Films that contain tin and their ionisation energy and mean nearest-neighbour distance

This table covers 13 films that contain tin. For each, it gives the ionisation energy and mean nearest-neighbour distance. We calculated them with PBEsol in Quantum ESPRESSO.

| crystal | crystal structure | film | ionisation energy (eV) | mean nearest-neighbour distance (Å) |
|---|---|---|---|---|
| MgSnCS(11-20) | R3m | 5.7 Å | 3.6 | 2.08 |
| SnTe(001) | rock salt | 9.4 Å | 4.1 | 3.04 |
| GeSnPbC(11-20) | P3m1 | 8.1 Å | 4.5 | 2.29 |
| SnSe(110) | rock salt | 8.4 Å | 4.6 | 2.77 |
| ZnSnTeC(11-20) | R3m | 3.8 Å | 5.1 | 2.17 |
| PtSnS4(110) | Imma | 5.1 Å | 5.6 | 2.35 |
| Cd2SnO4(010) | Pbam | 9.9 Å | 6.0 | 2.10 |
| SnS2(001) | Fd-3m | 7.8 Å | 6.0 | 2.52 |
| TiSnO4(100) | Pmn2_1 | 9.2 Å | 6.4 | 1.89 |
| SnO2(001) | Pa-3 | 7.7 Å | 7.3 | 2.02 |
| GeSnO4(010) | Cmmm | 13.1 Å | 7.5 | 1.93 |
| HfSnO4(100) | Cmmm | 13.5 Å | 7.5 | 2.02 |
| SnSiO4(010) | Cmmm | 6.4 Å | 7.6 | 1.85 |

The lowest ionisation energy belongs to MgSnCS(11-20) (3.6 eV). The highest belongs to SnSiO4(010) (7.6 eV). In most cases, a larger mean nearest-neighbour distance comes with a lower ionisation energy. SnS2(001) and MgSnCS(11-20) go against this trend. SnS2(001) has the larger mean nearest-neighbour distance of the two, 2.52 Å against 2.08 Å. Yet its ionisation energy is higher: 6.0 eV against 3.6 eV. Crystals that contain oxygen number 6. On average their ionisation energy is 7.0 eV, against 4.8 eV for the others. The mean nearest-neighbour distance of MgSnCS(11-20) (2.08 Å) is close to that of Cd2SnO4(010) (2.10 Å). The ionisation energy is not. It is 3.6 eV for MgSnCS(11-20) and 6.0 eV for Cd2SnO4(010).